Calculations with PBE in Quantum ESPRESSO 7.5 yielded the density of states near the Fermi level, change in volume per atom and distance to the site's neighbours of 10 point defects in crystals that contain strontium, which are listed below.

```
crystal,crystal structure,defect,DOS within 0.4 eV of the Fermi level (states/eV per atom),change in volume (%),mean distance to neighbours (Å)
Sr2AsH,P4/mmm,"Te-doped, −1% biaxial strain in the (001) plane, cell of 32 atoms",0.091,0.61,3.3955
SrIn2,P6_3/mmc,"K-doped, cell of 24 atoms",0.219,0.71,3.6671
Sr3Ti2NbO9,P4/mmm,"La-doped, cell of 30 atoms",0.224,0.10,2.7805
Sr2TiRuO6,P4/mmm,16.7% N,0.282,-0.03,1.9078
SrPd2Ge2,I4/mmm,"La-doped, cell of 25 atoms",0.566,-0.63,3.4395
SrNi2As2,I4/mmm,"10% P, +3% biaxial strain in the (001) plane",0.584,-1.06,2.2355
SrPt2,cubic Laves,"La-doped, cell of 24 atoms",0.595,0.00,3.2889
SrCd,CsCl type,3.7% Zr,0.758,-1.94,3.1453
SrMg2,P6_3/mmc,25% Zr,0.938,-8.74,3.6303
Sr5Ca3,I4/mmm,"Zr-doped, cell of 32 atoms",1.384,-2.55,3.9470
```

The change in volume per atom is largest for K-doped SrIn2 (0.71 %) and smallest for SrMg2 with 25% Zr (-8.74 %). The change in volume per atom tends to be smaller where the density of states near the Fermi level is higher, although the trend is not strict. An exception is La-doped SrPt2: its density of states near the Fermi level (0.595 states/eV per atom) is higher than that of La-doped SrPd2Ge2 (0.566 states/eV per atom), yet its change in volume per atom (0.00 %) is larger than that of La-doped SrPd2Ge2 (-0.63 %).